The table covers 10 films that contain boron. Its columns give the ionisation energy and minimum direct gap, computed with HSE06 in VASP 6.6.1. The geometries come from an earlier relaxation with PBE.

```json
[
  {"crystal": "Ga2BAs3(100)", "crystal structure": "Imm2", "film": "7.6 Å", "ionisation energy (eV)": 5.348, "minimum direct gap (eV)": 1.272},
  {"crystal": "BAs(110)", "crystal structure": "zinc blende", "film": "20.4 Å", "ionisation energy (eV)": 5.498, "minimum direct gap (eV)": 2.284},
  {"crystal": "AlBSbAs(11-20)", "crystal structure": "R3m", "film": "7.8 Å", "ionisation energy (eV)": 5.379, "minimum direct gap (eV)": 1.536},
  {"crystal": "InBPN(11-20)", "crystal structure": "R3m", "film": "6.8 Å", "ionisation energy (eV)": 5.332, "minimum direct gap (eV)": 1.270},
  {"crystal": "AlBAs2(11-20)", "crystal structure": "–", "film": "9 Å, As at the surface", "ionisation energy (eV)": 5.355, "minimum direct gap (eV)": 1.519},
  {"crystal": "AlB2AsP2(11-20)", "crystal structure": "P3m1", "film": "3.5 Å", "ionisation energy (eV)": 6.048, "minimum direct gap (eV)": 2.233},
  {"crystal": "LaBO3(010)", "crystal structure": "P2_1/m", "film": "7.7 Å", "ionisation energy (eV)": 7.314, "minimum direct gap (eV)": 5.301},
  {"crystal": "RbBH4(001)", "crystal structure": "F-43m", "film": "10.4 Å", "ionisation energy (eV)": 7.497, "minimum direct gap (eV)": 6.709},
  {"crystal": "AlB3N4(11-20)", "crystal structure": "P3m1", "film": "6.8 Å", "ionisation energy (eV)": 6.161, "minimum direct gap (eV)": 3.434},
  {"crystal": "B2PN(11-20)", "crystal structure": "P3m1", "film": "4.3 Å", "ionisation energy (eV)": 5.961, "minimum direct gap (eV)": 1.675}
]
```

Crystals with a higher ionisation energy tend to have a larger minimum direct gap as well. The rule is not strict. Compare AlB2AsP2(11-20) and BAs(110). AlB2AsP2(11-20) has the higher ionisation energy, 6.048 eV against 5.498 eV. But its minimum direct gap, 2.233 eV, is smaller than the 2.284 eV of BAs(110). Of all the crystals here, RbBH4(001) has the highest ionisation energy: 7.497 eV. At the other end sits InBPN(11-20), with 5.332 eV.